Calculated mean nearest-neighbour distance and density of crystals of space group Amm2

The values in this table are calculated mean nearest-neighbour distance and density for 11 crystals of space group Amm2, obtained with PET-OMAD-S as implemented in UPET. Unlike the other columns, the mean atomic mass follows directly from each formula.

| crystal | mean atomic mass (u) | mean nearest-neighbour distance (Å) | density (g/cm³) |
|---|---|---|---|
| Hf3GeO8 | 61 | 1.95 | 9.5 |
| ZrNb3CN3 | 53 | 2.17 | 8.0 |
| Ag4SiGeSb4 | 102 | 2.64 | 7.3 |
| BaTiO3 | 47 | 2.06 | 6.1 |
| SrTiO3 | 37 | 2.06 | 5.2 |
| In4SbP3 | 84 | 2.58 | 5.1 |
| MoSnO5 | 42 | 1.89 | 5.0 |
| Li2TaNbO6 | 38 | 1.89 | 4.6 |
| AlIn3P4 | 62 | 2.46 | 4.3 |
| CaTiO3 | 27 | 1.96 | 3.9 |
| Sc3BN4 | 25 | 1.87 | 3.9 |

The mean nearest-neighbour distance is largest for Ag4SiGeSb4 (2.64 Å) and smallest for Sc3BN4 (1.87 Å). Crystals with a larger mean nearest-neighbour distance mostly have a higher mean atomic mass as well. SrTiO3 and Hf3GeO8 go against this tendency. The mean nearest-neighbour distance of SrTiO3 is larger (2.06 Å against 1.95 Å), yet its mean atomic mass is lower: 37 u against 61 u. Another case runs against the trend: CaTiO3 has a larger mean nearest-neighbour distance than MoSnO5 (1.96 Å and 1.89 Å), but the mean atomic mass of CaTiO3 is lower, with 27 u against 42 u. Hf3GeO8 and CaTiO3 have nearly the same mean nearest-neighbour distance, 1.95 Å and 1.96 Å, but clearly different mean atomic masses, 61 u and 27 u.